**On the effective electron mass, effective hole mass and band gap of crystals of four elements**

Calculations with TPSS in VASP provide the effective electron mass, effective hole mass and band gap of 6 crystals of four elements, which are set out in the table below. The crystal structures used in these calculations had previously been relaxed with LDA. Whereas the other quantities were calculated, the mean atomic mass is obtained directly from the formula of each crystal.

```
crystal      structure  electron mass (mₑ)  hole mass (mₑ)  band gap (eV)  mean atomic mass (u)
Mg3Cd4HgSe8         Pm                 0.1             0.3            1.1                  84.7
AlGaIn2O6           R3                 0.2             1.8            2.5                  42.2
AlGa2InO6           R3                 0.3             2.5            3.1                  37.7
In2SiGeO7           Cm                 0.3             1.9            2.9                  40.2
Li2MoSnO6          R-3                 1.1             1.8            2.6                  32.5
Sr2TiSnO6         P4mm                 2.9             1.1            3.3                  43.8
```

The effective electron mass and the band gap broadly move together in this set, so that crystals with a larger effective electron mass mostly show a larger band gap as well. An exception can be seen in Li2MoSnO6 compared with AlGa2InO6, since Li2MoSnO6 has a larger effective electron mass (1.1 mₑ as opposed to 0.3 mₑ) but a smaller band gap (2.6 eV as opposed to 3.1 eV). The 3 crystals that contain indium have a mean effective electron mass of 0.3 mₑ, while the remaining ones have a mean of 1.4 mₑ. The largest effective electron mass in the table is found for Sr2TiSnO6, namely 2.9 mₑ, and the smallest for Mg3Cd4HgSe8, namely 0.1 mₑ.